### Crystals of space group R3 compared by band gap and volume per atom

For 14 crystals of space group R3 we calculated the band gap and volume per atom with r2SCAN, using VASP. The results are collected in the table below.

<table>
<tr><th>crystal</th><th>band gap (eV)</th><th>volume per atom (Å³)</th></tr>
<tr><td>AlRu2BiO6</td><td>0.0</td><td>11.31</td></tr>
<tr><td>Sc2FeRuO6</td><td>0.0</td><td>11.02</td></tr>
<tr><td>Al3Pd4Ge</td><td>0.0</td><td>14.58</td></tr>
<tr><td>Ni3RuSi3Ge</td><td>0.0</td><td>11.90</td></tr>
<tr><td>Co4Se5S3</td><td>0.0</td><td>15.21</td></tr>
<tr><td>TiAlBi2O6</td><td>0.0</td><td>11.83</td></tr>
<tr><td>Al9Co4Ni2</td><td>0.0</td><td>13.38</td></tr>
<tr><td>Pd4Bi4Te3Se</td><td>0.0</td><td>24.80</td></tr>
<tr><td>InCuGe2O6</td><td>0.0</td><td>10.78</td></tr>
<tr><td>Zr3Sn3N8</td><td>1.5</td><td>15.54</td></tr>
<tr><td>Nb2PbO6</td><td>3.0</td><td>13.91</td></tr>
<tr><td>HfZn2SnO6</td><td>3.4</td><td>11.40</td></tr>
<tr><td>La2LuScO6</td><td>4.0</td><td>16.23</td></tr>
<tr><td>Li7TaO6</td><td>5.0</td><td>9.13</td></tr>
</table>

The volume per atom spans a range from 9.13 Å³ for Li7TaO6 up to 24.80 Å³ for Pd4Bi4Te3Se. No clear trend links band gap to volume per atom in this set of crystals. Group the rows into the 8 crystals that contain oxygen and the rest. The first group has a mean volume per atom of 11.95 Å³, the second a mean of 15.90 Å³.